Calculated density of states near the Fermi level and maximum atomic spin moment of point defects in crystals that contain manganese

The table lists the density of states near the Fermi level and maximum atomic spin moment of 14 point defects in crystals that contain manganese, calculated with PBEsol in Quantum ESPRESSO 7.5.

```
crystal	crystal structure	defect	DOS within 0.4 eV of the Fermi level (states/eV per atom)	max. spin moment of an atom (μB)
MnCuAs	P4/nmm	Co-doped, cell of 24 atoms	0.45	3.1
Mn3Te2Se	P-3m1	Te-on-Se antisite, cell of 24 atoms	0.71	3.9
MnAlGe	P4/nmm	Ge vacancy, cell of 23 atoms	0.49	2.0
MnFeNi6	Fm-3m	Fe-on-Mn antisite, cell of 32 atoms	0.80	3.1
TaNbMn4	F-43m	Mn-on-Nb antisite, cell of 24 atoms	1.40	2.6
MnPd	CsCl type	Pd vacancy, cell of 31 atoms	0.64	3.8
Mn2NiAuSb2	R3m	Au-on-Ni antisite, cell of 24 atoms	0.36	3.9
TaMnB4	R3m	Ta-on-Mn antisite, +1% biaxial strain in the (0001) plane, cell of 24 atoms	0.33	1.2
Mn3Fe5	Im-3m	Fe vacancy (next to 8 Fe), cell of 31 atoms	1.41	2.0
MnNi	CsCl type	12.5% Pt	0.77	3.4
MnZn	CsCl type	6.25% Ga	0.60	2.7
MnCoTe	half-Heusler	Zn-doped, cell of 24 atoms	0.38	3.5
MnFePt6	P4/mmm	16.7% Ag	0.80	3.9
MnB2	P6/mmm	Fe-doped, cell of 24 atoms	0.33	2.1
```

No clear link between density of states near the Fermi level and maximum atomic spin moment is visible here. Average density of states near the Fermi level of the 3 crystals that contain iron: 1.00 states/eV per atom. Of the others: 0.59 states/eV per atom.